### Point defects in crystals that contain silicon, with calculated substitution energy and distance to the site's neighbours

This table lists the substitution energy and distance to the site's neighbours of 17 point defects in crystals that contain silicon. All values were calculated with PET-MAD-S 1.6 in UPET 0.3.1.

| crystal | crystal structure | defect | substitution energy (eV) | mean distance to neighbours (Å) |
|---|---|---|---|---|
| NbNiSi | half-Heusler | Hf-doped, cell of 24 atoms | -1.39 | 2.4695 |
| Si2GeC | P3m1 | P-doped, cell of 48 atoms | -0.49 | 2.3186 |
| LaRuSi | P4/nmm | As-doped, cell of 24 atoms | -0.35 | 2.5395 |
| Si2GeSn | P3m1 | As-doped, cell of 32 atoms | -0.15 | 2.5840 |
| Ru2SiGe | P4/mmm | Cu-doped, cell of 32 atoms | 0.02 | 2.6322 |
| SiGe | R3m | Ga-doped, cell of 32 atoms | 0.13 | 2.3932 |
| Si2Ge | P3m1 | As-doped, cell of 54 atoms | 0.22 | 2.4447 |
| Si4Ge3C | P-43m | P-doped, cell of 32 atoms | 0.29 | 2.2690 |
| SiGe11 | Cm | P-doped, cell of 24 atoms | 0.43 | 2.4383 |
| Si7Ge4Sn | Cm | Sb-doped, cell of 24 atoms | 0.73 | 2.6384 |
| Si2Ge7Sn | R3m | B-doped, cell of 30 atoms | 0.79 | 2.1524 |
| LaPt3Si | P4mm | Ge-doped, cell of 30 atoms | 0.80 | 2.4384 |
| W2MoSi6 | C2/m | As-doped, cell of 27 atoms | 0.96 | 2.6439 |
| Si2PbC3 | P3m1 | P-doped, cell of 36 atoms | 0.97 | 1.8713 |
| NbSi4C5 | Imm2 | B-doped, cell of 50 atoms | 1.25 | 1.9500 |
| SiGe6 | C2/m | Bi-doped, cell of 28 atoms | 1.28 | 2.6902 |
| Si5Ge2C3 | Cm | Bi-doped, cell of 30 atoms | 2.82 | 2.4046 |

Bi-doped SiGe6 has the largest distance to the site's neighbours in the table, at 2.6902 Å. The smallest distance to the site's neighbours belongs to P-doped Si2PbC3, at 1.8713 Å. Knowing the distance to the site's neighbours of a crystal in this table tells you little about its substitution energy. If you separate the 5 crystals that contain carbon from the others, their mean distance to the site's neighbours is 2.1627 Å, against 2.5054 Å for the remainder.